# Nitrogen-doped crystals, computed maximum gap near the Fermi level, change in volume per atom, distance to the site's neighbours and substitution energy

14 nitrogen-doped crystals are listed below with their maximum gap near the Fermi level, change in volume per atom, distance to the site's neighbours and substitution energy. All values were calculated with r2SCAN in the unnamed plane-wave code.

```
crystal      crystal structure                     defect  max. gap near the Fermi level (eV)  change in volume (%)  mean distance to neighbours (Å)  substitution energy (eV)
HfO2                      Pbca  N-doped, cell of 48 atoms                                 3.3                 0.322                           2.2124                      5.62
Ba3SrMo4O16                 P1  N-doped, cell of 48 atoms                                 2.4                 0.353                           1.8393                      5.16
Ba2ZrTiO6                Fm-3m  N-doped, cell of 40 atoms                                 1.8                 0.557                           2.0793                      5.67
MgCr2O4               I4_1/amd  N-doped, cell of 28 atoms                                 1.7                -0.083                           1.9607                      4.22
NbAlO4                    Pbcn  N-doped, cell of 48 atoms                                 1.7                 0.495                           2.0446                      5.05
SrTiO3                  I4/mcm  N-doped, cell of 40 atoms                                 1.6                 0.590                           1.9572                      5.57
ZnSiO3                    Imm2  N-doped, cell of 50 atoms                                 1.6                 0.392                           1.9618                      4.40
In4SeS3                     Pm  N-doped, cell of 32 atoms                                 1.5                -3.852                           2.1199                      3.24
ZrSe2                   P2_1/c  N-doped, cell of 24 atoms                                 1.0                -1.849                           2.2910                      1.58
GaAlP2                     R3m  N-doped, cell of 28 atoms                                 0.9                -4.494                           1.9608                      0.10
CsFeS2                    Immm  N-doped, cell of 32 atoms                                 0.6                -2.129                           1.7576                      2.52
ScZrAgSe4                 Imma  N-doped, cell of 56 atoms                                 0.6                -1.950                           2.1385                      1.54
HfTiSe4                     Pc  N-doped, cell of 24 atoms                                 0.4                -0.085                           1.9998                      1.12
InCu7O4                   C2/m  N-doped, cell of 36 atoms                                 0.3                -1.530                           1.8158                      2.45
```

In most cases, the maximum gap near the Fermi level is larger where the substitution energy is higher. N-doped InCu7O4 has a higher substitution energy than N-doped GaAlP2 (2.45 eV against 0.10 eV). Its maximum gap near the Fermi level is nevertheless smaller: 0.3 eV against 0.9 eV. Of all entries, N-doped HfO2 shows the largest maximum gap near the Fermi level (3.3 eV) and N-doped InCu7O4 the smallest maximum gap near the Fermi level (0.3 eV). Similar substitution energy, different maximum gap near the Fermi level: N-doped HfO2 with 5.62 eV and 3.3 eV, N-doped Ba2ZrTiO6 with 5.67 eV and 1.8 eV. The mean maximum gap near the Fermi level is 1.8 eV among the 8 crystals that contain oxygen and 0.8 eV among the others.

Neutral defects only. The reference for exchanged atoms is the pure elements.